Calculations with CP2K 2026.2 at the PBE level yielded the minimum direct gap and formation energy reported below for 13 crystals of four elements.

```
crystal            minimum direct gap (eV)  formation energy (eV/atom)
CoAgSO (R3m)                         0.244                       −0.34
Na6IClO2 (P4/mmm)                    2.005                       −1.39
La2YScO6 (P3m1)                      3.477                       −3.31
MgZnRh4O8 (F-43m)                    0.805                       −1.06
Ca8ZnCdO10 (R-3m)                    2.593                       −2.58
KGe2BiP4 (I-4)                       0.518                        0.06
NbGaPb2O6 (Amm2)                     2.265                       −1.82
In4TeSe2S (Cm)                       0.526                       −0.41
CaTiSeO2 (Amm2)                      2.308                       −2.33
LaYSc2O6 (P-3m1)                     3.200                       −3.47
KLuSn2O6 (Amm2)                      1.358                       −1.83
Sc8GaInN10 (P-1)                     1.113                       −1.48
Y4AlGa3N8 (P-4)                      1.999                       −1.02
```

Among the crystals in the table, KGe2BiP4 has the highest formation energy (0.06 eV/atom), whereas LaYSc2O6 has the lowest (−3.47 eV/atom). The minimum direct gap tends to decrease as the formation energy increases, so that crystals whose formation energy is higher mostly show a smaller minimum direct gap. For Na6IClO2 and KLuSn2O6 the tendency does not hold. With −1.39 eV/atom, the formation energy of Na6IClO2 is higher than the −1.83 eV/atom of KLuSn2O6, yet its minimum direct gap, 2.005 eV, is larger than 1.358 eV.